### Tabulated mean nearest-neighbour distance and band gap of crystals of space group C2

This table collects the mean nearest-neighbour distance and band gap of 17 crystals of space group C2. Each value was calculated in the unnamed code with PBEsol.

| crystal | mean nearest-neighbour distance (Å) | band gap (eV) |
|---|---|---|
| CsCuH2O2 | 1.4312 | 2.34 |
| Ni3Pd3C2 | 1.9298 | 0.00 |
| AuPd5C2 | 2.0527 | 0.00 |
| HfTiN2 | 2.1500 | 0.00 |
| AlInS2O | 2.1582 | 0.26 |
| HfNbCN | 2.2146 | 0.00 |
| Zn2Si2AsP3 | 2.2895 | 1.10 |
| Ni3Sb2PBr | 2.3231 | 0.00 |
| InCuSeS | 2.3778 | 0.00 |
| Al2Cu2Te3S | 2.3874 | 0.99 |
| In2Ag2SeS3 | 2.4989 | 0.17 |
| KAgSb2S4 | 2.5297 | 0.65 |
| TiWSi2Ge2 | 2.5412 | 0.00 |
| Ta3WSi8 | 2.5420 | 0.00 |
| Cd6TeS5 | 2.5438 | 0.78 |
| Cu4AuSn | 2.6119 | 0.00 |
| ZnHg2Te3 | 2.6817 | 0.29 |

The values in the table reveal no clear connection between band gap and mean nearest-neighbour distance. These calculations leave open whether every crystal listed can be made, and several exist only on paper.